### Crystals of space group P4/mmm: maximum instantaneous d-shell moments

For 14 crystals of space group P4/mmm, the maximum instantaneous d-shell moments were calculated with PBEsol+DMFT using w2dynamics 1.1.5 on the bands of Quantum ESPRESSO 7.5, and the results are given below. These calculations were performed on structures that had already been relaxed at the r2SCAN level. The DMFT results are for the paramagnetic state at 600 K. The column for the mean atomic mass is derived from the chemical formula of each crystal.

<table>
<tr><th>crystal</th><th>mean atomic mass (u)</th><th>max. instantaneous moment of a d shell (μB)</th></tr>
<tr><td>CaYFe2O5</td><td>35.63</td><td>4.165</td></tr>
<tr><td>SrYFe2O5</td><td>40.91</td><td>4.177</td></tr>
<tr><td>SrCo3O4</td><td>41.05</td><td>2.899</td></tr>
<tr><td>SrFeO2</td><td>43.87</td><td>3.843</td></tr>
<tr><td>BaYFe2O5</td><td>46.44</td><td>4.181</td></tr>
<tr><td>SrLuFe2O5</td><td>50.47</td><td>4.153</td></tr>
<tr><td>Ba2TiRuO6</td><td>51.96</td><td>1.776</td></tr>
<tr><td>MnFe</td><td>55.39</td><td>2.137</td></tr>
<tr><td>NbAl</td><td>59.94</td><td>1.716</td></tr>
<tr><td>NbCu6Mo</td><td>71.27</td><td>1.866</td></tr>
<tr><td>AlGaRu2</td><td>74.71</td><td>1.438</td></tr>
<tr><td>FeNi2Pt</td><td>92.08</td><td>2.880</td></tr>
<tr><td>In2Ru</td><td>110.24</td><td>1.454</td></tr>
<tr><td>MnIr</td><td>123.58</td><td>3.344</td></tr>
</table>

Among the listed crystals, the maximum instantaneous d-shell moment of BaYFe2O5 is largest and that of AlGaRu2 is smallest, with 4.181 μB and 1.438 μB respectively. Crystals with a larger maximum instantaneous d-shell moment tend to have a lower mean atomic mass.

One deviation is found for MnIr and Ba2TiRuO6. The maximum instantaneous d-shell moment is 3.344 μB for MnIr and 1.776 μB for Ba2TiRuO6, while the mean atomic mass is 123.58 u and 51.96 u, so the mean atomic mass of MnIr is higher despite its larger maximum instantaneous d-shell moment. Although the maximum instantaneous d-shell moment is almost equal for AlGaRu2 and In2Ru, at 1.438 μB and 1.454 μB, the mean atomic mass differs markedly: 74.71 u for AlGaRu2 against 110.24 u for In2Ru.